For 8 crystals that contain titanium, the table gives density, volume per atom and formation energy. The values come from PBEsol calculations run in VASP. Mean atomic masses come straight from the formulas, not from the calculations.

| crystal | density (g/cm³) | mean atomic mass (u) | volume per atom (Å³) | formation energy (eV/atom) |
|---|---|---|---|---|
| ZrTiNbN3 (P3m1) | 7.2 | 45.7 | 10.5 | -1.694 |
| TiAgPd2 (Heusler) | 10.0 | 92.1 | 15.3 | -0.363 |
| BaHfTi2O6 (P4/mmm) | 7.3 | 50.8 | 11.6 | -2.857 |
| Zr4Ti4ZnAg3 (I4mm) | 7.1 | 78.8 | 18.3 | -0.083 |
| Ti3GaO6 (R3) | 5.0 | 30.9 | 10.2 | -2.690 |
| TiNi2B (Heusler) | 7.1 | 44.0 | 10.3 | -0.197 |
| TiCuSn (P6_3mc) | 7.8 | 76.7 | 16.4 | -0.284 |
| TiTaCo9Mo (P4mm) | 10.6 | 71.3 | 11.2 | -0.224 |

The largest volume per atom in the table belongs to Zr4Ti4ZnAg3, at 18.3 Å³, and the smallest to Ti3GaO6, at 10.2 Å³. As a rule, the entries with a larger volume per atom are also those with a higher mean atomic mass. Compare BaHfTi2O6 with TiTaCo9Mo. BaHfTi2O6 has the larger volume per atom, 11.6 Å³ against 11.2 Å³, and still its mean atomic mass of 50.8 u is lower than the 71.3 u of TiTaCo9Mo.